## Results for hydrogen interstitials: defect formation energy and maximum shift of a host atom

Below you will find defect formation energy and maximum shift of a host atom of 15 hydrogen interstitials. The numbers come from r2SCAN calculations run in VASP 6.6.1.

\begin{tabular}{lrrrr}
\hline
crystal & crystal structure & defect & defect formation energy (eV) & max. shift of a host atom (Å) \\
\hline
Nb3Pb & Pm-3n & H interstitial, cell of 33 atoms & -0.24 & 0.11 \\
Ta4NbN5 & P-6m2 & H interstitial, cell of 41 atoms & 1.06 & 0.05 \\
Ni & fcc & H interstitial, cell of 28 atoms & 0.19 & 0.04 \\
Si2GeSn & P3m1 & H interstitial, cell of 33 atoms & 1.14 & 0.74 \\
Cu2O & Pn-3m & H interstitial, cell of 25 atoms & 1.23 & 0.15 \\
HfC & rock salt & H interstitial, cell of 33 atoms & 0.84 & 0.08 \\
HfTaNbC3 & P3m1 & H interstitial, cell of 25 atoms & 1.58 & 0.18 \\
TaNbP2 & Cm & H interstitial, cell of 25 atoms & 0.00 & 0.04 \\
HfGe2SnO8 & I-4 & H interstitial, cell of 25 atoms & 2.12 & 0.26 \\
Ge3Sn & R3m & H interstitial, cell of 29 atoms & 1.24 & 0.46 \\
MgTe & wurtzite & H interstitial, cell of 37 atoms & 2.41 & 0.71 \\
ZrN & NiAs type & H interstitial, cell of 37 atoms & 0.48 & 0.05 \\
ZrTaC2 & R-3m & H interstitial, cell of 29 atoms & 1.45 & 0.09 \\
W2MoSi6 & C222 & H interstitial, cell of 37 atoms & 2.37 & 0.15 \\
KH & rock salt & H interstitial, cell of 33 atoms & 1.99 & 1.14 \\
\hline
\end{tabular}

Sorting by maximum shift of a host atom mostly sorts by defect formation energy as well: crystals with a larger maximum shift of a host atom generally show a higher defect formation energy. The trend breaks for the H interstitial in Si2GeSn and the H interstitial in W2MoSi6. With 0.74 Å against 0.15 Å, the maximum shift of a host atom of the H interstitial in Si2GeSn is larger, while its defect formation energy of 1.14 eV is lower than the 2.37 eV of the H interstitial in W2MoSi6. If we split the table, the 4 crystals that contain niobium come to 0.60 eV on average for defect formation energy, and the remaining ones to 1.41 eV. For defect formation energy, the range runs from -0.24 eV for the H interstitial in Nb3Pb up to 2.41 eV for the H interstitial in MgTe.